**Calculated density and volume per atom for crystals that contain tungsten**

Below you'll find 10 crystals that contain tungsten with their density and volume per atom. These are calculated values. The method was PBE+D3(BJ), run in the unnamed code.

| crystal | structure | density (g/cm³) | volume per atom (Å³) |
|---|---|---|---|
| WTeSe | Pnma | 9.658 | 22.376 |
| ReWSe4 | Cm | 9.637 | 19.698 |
| NbW3Se8 | P-6m2 | 8.769 | 20.139 |
| W2SeS3 | P3m1 | 8.350 | 17.992 |
| W2Mo2TeSe6S | P3m1 | 8.261 | 19.986 |
| WMoSe3S | Cm | 7.900 | 19.225 |
| VW3S8 | Pmm2 | 6.943 | 17.119 |
| HfWMo2Se3S5 | Pm | 6.881 | 19.133 |
| VWMo2O8 | Cm | 6.854 | 11.199 |
| W2Mo2SeS7 | Cm | 6.754 | 17.681 |

Crystals with a higher density mostly have a larger volume per atom as well. It is a tendency, not a strict rule. W2SeS3 is one case that doesn't fit. Its density of 8.350 g/cm³ is higher than the 7.900 g/cm³ of WMoSe3S. Its volume per atom of 17.992 Å³ is smaller than the 19.225 Å³ of WMoSe3S. For reference, density is mean atomic mass over volume per atom. Using u and Å³, the factor 1.6605 turns that ratio into g/cm³. 5 crystals in the table contain molybdenum. Their mean density is 7.330 g/cm³, against 8.671 g/cm³ for the others. With 6.854 g/cm³ and 6.754 g/cm³, VWMo2O8 and W2Mo2SeS7 are close in density. In volume per atom they are not, at 11.199 Å³ against 17.681 Å³.